# Debye temperature and estimated Vickers hardness across crystals of three elements

What the table holds is the Debye temperature and estimated Vickers hardness of 9 crystals of three elements, and every value comes from a PET-OMAD-S+D3(BJ) calculation run in UPET.

```
crystal           elastic Debye temperature (K)  estimated Vickers hardness (GPa)
B4As3N (P-43m)                            743.6                             20.20
GeSn5C6 (P31m)                            484.9                             13.54
Ge5SnN8 (Pm)                              477.3                              9.38
Ga6As5P (P3m1)                            324.3                              5.93
GaInP2 (P-4m2)                            322.9                              5.19
Al3In2As5 (Imm2)                          290.3                              4.53
Al2In3As5 (Imm2)                          264.0                              4.16
AlIn2As3 (P3m1)                           259.1                              4.13
GaInSb2 (F-43m)                           212.0                              3.50
```

Every crystal sits in the same position whether we order the table by Debye temperature or by estimated Vickers hardness. Here's one grouping: 5 crystals that contain indium, with a mean Debye temperature of 269.7 K, and the others, with a mean of 507.5 K. Nothing in the table has a Debye temperature above that of B4As3N, 743.6 K, or below that of GaInSb2, 212.0 K.